I ran PBEsol calculations in VASP 6.6.1 for 14 crystals of space group P3m1 that contain sulfur, and the table collects the resulting Poisson's ratio, bulk modulus, elastic constant C11 and refractive index.

| crystal | Poisson's ratio | bulk modulus (GPa) | C11 (GPa) | long-wavelength refractive index |
|---|---|---|---|---|
| YAgS2 | 0.3801 | 72.67 | 116.6 | 2.73 |
| Be3HgSe2S2 | 0.2731 | 74.67 | 119.6 | 2.60 |
| CdZnS2 | 0.3455 | 67.41 | 95.7 | 2.49 |
| Be3Cd3SeS5 | 0.3261 | 69.28 | 96.9 | 2.47 |
| MgZn2Cd3S6 | 0.3557 | 64.99 | 91.6 | 2.41 |
| Zn3BeS4 | 0.3008 | 81.92 | 130.8 | 2.41 |
| MgZnCd2S4 | 0.3602 | 63.26 | 88.9 | 2.36 |
| MgZnCdS3 | 0.3537 | 64.27 | 96.7 | 2.33 |
| Mg3Cd3SeS5 | 0.3649 | 57.85 | 83.1 | 2.28 |
| Mg2ZnCdS4 | 0.3566 | 62.74 | 90.5 | 2.25 |
| Mg3TeSeS | 0.3562 | 45.46 | 69.6 | 2.22 |
| Mg4TeSeS2 | 0.3608 | 47.87 | 70.9 | 2.19 |
| Mg4TeS3 | 0.3633 | 50.12 | 74.8 | 2.15 |
| LiAlS2 | 0.3192 | 43.32 | 86.2 | 2.13 |

The highest refractive index in the table belongs to YAgS2 (2.73), and the lowest to LiAlS2 (2.13). If you compare refractive indices and bulk moduli, the crystals with the higher refractive indices mostly also have the higher bulk moduli. The trend does not hold everywhere. CdZnS2 has a higher refractive index than Zn3BeS4 (2.49 vs. 2.41), and still its bulk modulus (67.41 GPa) is lower than that of Zn3BeS4 (81.92 GPa).